The table lists the outward shift of the neighbours, maximum shift of a host atom and defect formation energy of 10 point defects in crystals that contain palladium, calculated with SevenNet-0 in SevenNet.

\begin{tabular}{lrrrrr}
\hline
crystal & crystal structure & defect & mean outward shift of neighbours (Å) & max. shift of a host atom (Å) & defect formation energy (eV) \\
\hline
Co3PdSi4 & R3 & Co-on-Pd antisite, cell of 32 atoms & -0.1 & 0.11 & -0.496 \\
TiPd3 & Cu3Au type & Pd vacancy, cell of 31 atoms & 0.0 & 0.08 & 0.636 \\
Cu3Pd & P4/mmm & Cu vacancy (site 1 of 2), −2\% biaxial strain in the (001) plane, cell of 31 atoms & 0.0 & 0.05 & 0.734 \\
Pd & fcc & Pd vacancy, cell of 26 atoms & 0.0 & 0.02 & 0.950 \\
Ni2Pd & P-3m1 & Pd vacancy, cell of 26 atoms & 0.0 & 0.05 & 1.081 \\
PdTeSe & P3m1 & Pd vacancy, cell of 26 atoms & 0.3 & 0.33 & 1.114 \\
PdPtSi & I-4m2 & Si-on-Pt antisite, +3\% biaxial strain in the (001) plane, cell of 24 atoms & 0.0 & 0.12 & 1.179 \\
PdSe2 & Pa-3 & Se-on-Pd antisite, cell of 24 atoms & 0.2 & 0.21 & 1.808 \\
Pd2PtIrSi4 & Pm & Ir vacancy, cell of 31 atoms & -0.1 & 0.28 & 1.882 \\
CuPdIr2B2 & Cc & Cu-on-B antisite (next to 1 Cu, 4 Ir and 2 Pd), cell of 24 atoms & 0.2 & 0.32 & 2.260 \\
\hline
\end{tabular}

Of the crystals listed, the Cu-on-B antisite in CuPdIr2B2 has the highest defect formation energy (2.260 eV) and the Co-on-Pd antisite in Co3PdSi4 the lowest defect formation energy (-0.496 eV). Crystals with a larger maximum shift of a host atom tend to have a higher defect formation energy. The Co-on-Pd antisite in Co3PdSi4 and the Pd vacancy in Pd run against this tendency: the Co-on-Pd antisite in Co3PdSi4 has the larger maximum shift of a host atom (0.11 Å against 0.02 Å), yet its defect formation energy is lower (-0.496 eV against 0.950 eV). Likewise, the Pd vacancy in PdTeSe has a larger maximum shift of a host atom than the Se-on-Pd antisite in PdSe2 (0.33 Å and 0.21 Å, respectively), while the defect formation energy of the Pd vacancy in PdTeSe (1.114 eV) is lower than that of the Se-on-Pd antisite in PdSe2 (1.808 eV).